Calculated values of density and lattice parameter a: crystals with the cubic perovskite structure

Calculated density and lattice parameter a are given below for 13 crystals with the cubic perovskite structure. All values were obtained with PBE using Quantum ESPRESSO 7.5.

```
crystal  density (g/cm³)   a (Å)
KVF3                 3.3  4.1777
KCoF3                3.7  4.0992
KNiF3                3.8  4.0697
KCdF3                3.9  4.4665
MgZrO3               3.9  4.1060
CsSrF3               4.1  4.8205
CaSbO3               4.7  4.1870
TiGeO3               4.8  3.8777
MgAgF3               5.0  3.9865
CsHgF3               6.4  4.6714
CsNbO3               6.4  4.1444
LaAgO3               7.1  4.0996
BaReO3               9.3  4.0508
```

The density shows no obvious dependence on the lattice parameter a across the table. The density is highest for BaReO3, at 9.3 g/cm³, and lowest for KVF3, at 3.3 g/cm³. Averaged over the 4 crystals that contain potassium, the density is 3.7 g/cm³, compared with 5.7 g/cm³ for the others. A similar lattice parameter a does not guarantee a similar density: KVF3 and CsNbO3 have a lattice parameter a of 4.1777 Å and 4.1444 Å, but a density of 3.3 g/cm³ and 6.4 g/cm³.